# A computational survey of energy above the bulk, band gap, layer spacing and mean nearest-neighbour distance in sheets that contain tellurium

The table below summarises the energy above the bulk, band gap, layer spacing and mean nearest-neighbour distance of 10 sheets that contain tellurium. All values were obtained from r2SCAN+rVV10 calculations performed in VASP 6.6.1.

| crystal | form | energy above the bulk (J/m²) | band gap (eV) | layer spacing (Å) | mean nearest-neighbour distance (Å) |
|---|---|---|---|---|---|
| PtTe | 2 layers | 0.656 | 0.000 | 6.77 | 2.6033 |
| MoTeS | 2 layers | 0.543 | 0.000 | 6.73 | 2.5222 |
| MoTe2 | 4 layers | 0.377 | 0.965 | 7.12 | 2.7232 |
| Ti2Te2C | 2 layers | 0.368 | 0.000 | 6.62 | 2.3798 |
| HfTaTe4 | 2 layers | 0.365 | 0.000 | 6.84 | 2.8219 |
| GeSb2Te3Se | 2 layers | 0.357 | 0.000 | 13.96 | 2.8956 |
| BiTeCl | 3 layers | 0.334 | 0.443 | 6.35 | 2.9683 |
| ZrHfTe2S2 | 2 layers | 0.313 | 0.000 | 6.52 | 2.6528 |
| Sb4Te3Se3 | 2 layers | 0.310 | 0.326 | 10.17 | 2.8670 |
| BiTeI | 2 layers | 0.252 | 1.445 | 7.07 | 3.1172 |

- PtTe shows the highest energy above the bulk of the set (0.656 J/m²). At the other end lies BiTeI, with 0.252 J/m².
- On the whole, the data show an inverse tendency, with a lower energy above the bulk mostly found alongside a larger mean nearest-neighbour distance.
- PtTe and Ti2Te2C run counter to this tendency. The mean nearest-neighbour distance of PtTe (2.6033 Å) exceeds that of Ti2Te2C (2.3798 Å), whereas the energy above the bulk of PtTe (0.656 J/m²) is higher than that of Ti2Te2C (0.368 J/m²).